For 10 crystals of space group Fm-3m, we calculated the band gap and bulk modulus with PBEsol, running the unnamed code. Here is what came out. The mean atomic mass is not a calculated result. It follows directly from the formula.

```
crystal   band gap (eV)  bulk modulus (GPa)  mean atomic mass (u)
K3GaF6              6.0                  41                 30.10
AlN                 4.5                 263                 20.49
Rb2TiCl6            2.1                  13                 47.94
K2PtBr6             1.0                  15                 83.63
AgI                 0.4                  47                117.39
GeSe                0.3                  67                 75.80
CdS                 0.1                  84                 72.23
Nd                  0.0                  20                144.24
Hf                  0.0                 108                178.49
InAs                0.0                  71                 94.87
```

On the whole, the band gap goes down as the mean atomic mass goes up, although some crystals may not fit the trend. K2PtBr6 and CdS go against this. The mean atomic mass of K2PtBr6 is higher (83.63 u versus 72.23 u), but its band gap, 1.0 eV, is larger than the 0.1 eV of CdS. The PBEsol band gaps should be read as on the small side, since they are usually below measured ones.